# Computed mean nearest-neighbour distance, density and minimum optical phonon frequency of crystals that contain nitrogen

The following data cover 16 crystals that contain nitrogen. For each, the table gives the mean nearest-neighbour distance, density and minimum optical phonon frequency, calculated with vdW-DF-C09 in SIESTA.

| crystal | mean nearest-neighbour distance (Å) | density (g/cm³) | min. optical phonon at Γ (cm⁻¹) |
|---|---|---|---|
| LiZnN (half-Heusler) | 2.1110 | 4.949 | 397.6 |
| V2CN (P4/mmm) | 2.0560 | 6.098 | 199.5 |
| InBN2 (P3m1) | 1.7167 | 6.025 | 181.7 |
| HfTiN2 (Pmmn) | 2.1688 | 10.067 | 149.7 |
| Al2PN (R3m) | 2.0432 | 2.686 | 147.2 |
| Zr3HfN4 (Cmmm) | 2.2613 | 8.932 | 138.3 |
| NaN3 (R-3m) | 1.5253 | 1.887 | 127.6 |
| MgSnN2 (P3m1) | 2.0680 | 4.902 | 118.5 |
| GaInN2 (P3m1) | 2.0115 | 6.413 | 101.2 |
| InN (wurtzite) | 2.1793 | 6.689 | 76.1 |
| AlBPN (P-6m2) | 1.8455 | 2.435 | 54.0 |
| AlBSbN (P-6m2) | 2.0219 | 4.369 | −276.8 |
| HfMo3N4 (Cmmm) | 2.1738 | 10.442 | −291.4 |
| B2AsN (P-6m2) | 1.7690 | 3.555 | −306.9 |
| AlN (P-6m2) | 1.8345 | 3.002 | −323.8 |
| B2SbN (P-6m2) | 1.9450 | 4.410 | −362.8 |

Of the crystals listed, Zr3HfN4 has the largest mean nearest-neighbour distance, at 2.2613 Å, and NaN3 has the smallest mean nearest-neighbour distance, at 1.5253 Å. As a rule, crystals with a larger mean nearest-neighbour distance also have a higher density, though the tendency is not strict. Compare Al2PN with InBN2: the mean nearest-neighbour distance of Al2PN is larger (2.0432 Å against 1.7167 Å), while its density is lower (2.686 g/cm³ against 6.025 g/cm³). This runs against the tendency. Another case that does not follow the tendency involves MgSnN2 and GaInN2. With 2.0680 Å, the mean nearest-neighbour distance of MgSnN2 is larger than the 2.0115 Å of GaInN2, while the density of MgSnN2 is lower, 4.902 g/cm³ against 6.413 g/cm³.

The frequencies in this table follow the common convention that imaginary values are printed with a minus sign. Whenever one appears, the structure it belongs to is not stable in this form.